# Crystals that contain magnesium and their calculated birefringence and band gap

The table below lists the birefringence and band gap of 9 crystals that contain magnesium. All values were calculated with PBE in VASP 6.6.1.

| crystal | structure | birefringence, extraordinary less ordinary index | band gap (eV) |
|---|---|---|---|
| MgSc2SiO6 | P-6m2 | −0.0072 | 2.12 |
| MgHfN2 | I-42d | 0.0999 | 2.50 |
| MgZnSiSnO6 | R3 | −0.0940 | 2.66 |
| Ba2MgWO6 | Fm-3m | 0.0000 | 2.83 |
| MgO | P6_3/mmc | 0.0058 | 3.28 |
| NaLiMgC2O6 | R3 | −0.1661 | 4.22 |
| NaMgF3 | cubic perovskite | 0.0000 | 5.94 |
| CaMgF4 | I4_1md | 0.0241 | 6.56 |
| CsMgF3 | cubic perovskite | 0.0000 | 6.70 |

The birefringence ranges from -0.1661 for NaLiMgC2O6 to 0.0999 for MgHfN2. For these crystals, the birefringence and the band gap appear to vary independently of each other. The 5 crystals that contain oxygen have a mean birefringence of -0.0523, compared with 0.0310 for the remaining crystals.